Computed values of formation energy, mean nearest-neighbour distance, maximum atomic spin moment and density for crystals that contain manganese

Calculations with PBEsol in the unnamed plane-wave code were carried out for 15 crystals that contain manganese, and the resulting formation energy, mean nearest-neighbour distance, maximum atomic spin moment and density are tabulated below.

```
crystal      structure  formation energy (eV/atom)  mean nearest-neighbour distance (Å)  max. spin moment of an atom (μB)  density (g/cm³)
MgMnSeS            R3m                      -0.834                                2.608                              4.23              4.3
MgMnW2O8           P-1                      -2.242                                1.881                              4.06              7.2
Mn3Cu2PtSb3       P3m1                       0.019                                2.595                              3.86              8.5
Mn2ZnS3           C2/c                      -0.473                                2.487                              3.85              4.8
MnFe3Ni7Pt5         P2                      -0.162                                2.526                              3.40             13.5
La2MnGaO6          R-3                      -2.698                                2.062                              3.31              7.1
Mn2PCl              Cm                      -0.141                                2.237                              3.18              5.1
MnPtTeSe          Pmma                      -0.129                                2.609                              3.16              9.7
MnFe2Ni12Pd       R-3m                      -0.043                                2.466                              2.92              9.3
MnCrSb2           Pnnm                       0.071                                2.677                              2.89              7.7
Mn2ZnHgSb4       P-3m1                       0.057                                2.672                              2.64              8.4
MnCoGe2         P6/mmm                      -0.225                                2.420                              1.73              7.7
Mn3CoB4             Pm                      -0.504                                1.967                              1.66              7.0
MnCo3B4             Pm                      -0.455                                1.952                              1.20              7.5
MnW             P4/mmm                       0.103                                2.572                              0.73             15.1
```

The formation energy and the density are seen to rise together in most cases, so that crystals with a higher formation energy tend to show a higher density. The trend does not hold for MnCrSb2 and MnFe3Ni7Pt5: although MnCrSb2 has the higher formation energy of the two (0.071 eV/atom against -0.162 eV/atom), its density of 7.7 g/cm³ is lower than the 13.5 g/cm³ of MnFe3Ni7Pt5. The density ranges from 4.3 g/cm³ for MgMnSeS to 15.1 g/cm³ for MnW. A mean density of 10.6 g/cm³ is obtained for the 3 crystals that contain platinum, and one of 7.6 g/cm³ for the rest.

These calculations say nothing about whether each crystal can be made. Some of the crystals considered exist only on paper.